Table of change in volume per atom, distance to the site's neighbours and density of states near the Fermi level for point defects in crystals that contain hafnium

The 16 point defects in crystals that contain hafnium below are listed with their change in volume per atom, distance to the site's neighbours and density of states near the Fermi level, computed by r2SCAN in the unnamed code.

| crystal | crystal structure | defect | change in volume (%) | mean distance to neighbours (Å) | DOS within 0.4 eV of the Fermi level (states/eV per atom) |
|---|---|---|---|---|---|
| HfSi2 | Cmcm | 2.78% Ga | 0.27 | 2.7241 | 0.21 |
| ZrHfTi2Si8 | Amm2 | Al-doped, cell of 36 atoms | 0.35 | 2.6774 | 0.24 |
| HfN | rock salt | 3.7% Zr | 0.11 | 2.3030 | 0.27 |
| ZrHfSbAs | P6_3mc | Ta-doped, cell of 32 atoms | -0.85 | 2.7723 | 0.29 |
| Zr4Hf3N7 | C2/m | O-doped, cell of 28 atoms | 0.03 | 2.3488 | 0.31 |
| HfTiN2 | Pmmn | Zr-doped, cell of 32 atoms | 1.63 | 2.2297 | 0.32 |
| HfGe2Sn | R3m | 25% As | -0.42 | 2.6627 | 0.35 |
| Hf2Ti2NbN5 | R3m | Sb-doped, cell of 40 atoms | 2.07 | 2.2981 | 0.38 |
| ZrHf4Ti2IrSi8 | Pm | 12.5% Na | 0.57 | 2.7386 | 0.38 |
| ZrHf3Mo2N6 | R3 | Pb-doped, cell of 48 atoms | 1.67 | 2.5687 | 0.38 |
| HfTi2N3 | P2/m | 8.33% C | 0.59 | 2.1884 | 0.38 |
| HfMoC2 | P-3m1 | Nb-doped, cell of 36 atoms | -0.62 | 2.2987 | 0.39 |
| Hf5Ge3 | P6_3/mcm | 5% Ti | -0.88 | 2.7600 | 0.47 |
| Hf3Si2 | P4/mbm | As-doped, cell of 30 atoms | 0.26 | 2.7611 | 0.60 |
| ZrHfC | Pmn2_1 | Na-doped, cell of 24 atoms | 0.82 | 2.4377 | 0.61 |
| HfZn2 | cubic Laves | 25% Cu | -2.33 | 2.5429 | 0.94 |

HfZn2 with 25% Cu has the highest density of states near the Fermi level in the table, 0.94 states/eV per atom. The lowest is that of HfSi2 with 2.78% Ga, 0.21 states/eV per atom. No clear relation between density of states near the Fermi level and change in volume per atom appears in this table.